Phosphorus-doped crystals: maximum atomic spin moment and gap between filled and empty levels

The table below lists the maximum atomic spin moment and gap between filled and empty levels of 7 phosphorus-doped crystals, all calculated with LDA in VASP. The crystal structures used here had been relaxed beforehand with PBEsol.

| crystal | crystal structure | defect | max. spin moment of an atom (μB) | gap between filled and empty levels (eV) |
|---|---|---|---|---|
| In4SnS8 | R3m | P-doped, cell of 26 atoms | 0.251 | 0.00 |
| ZrO2 | P4_2/nmc | P-doped, cell of 24 atoms | 0.264 | 0.12 |
| ThHfSi2O8 | I-4m2 | P-doped, cell of 36 atoms | 0.297 | 0.39 |
| HfSiO4 | P-6m2 | P-doped, cell of 36 atoms | 0.330 | 0.79 |
| SiGeO4 | P2_1 | P-doped, cell of 24 atoms | 0.365 | 0.80 |
| GeO2 | P4_2/mnm | P-doped, cell of 24 atoms | 0.370 | 0.00 |
| Si3GeO8 | Cmmm | P-doped, cell of 24 atoms | 0.384 | 0.34 |

Knowing the gap between filled and empty levels of a crystal here tells us little about its maximum atomic spin moment.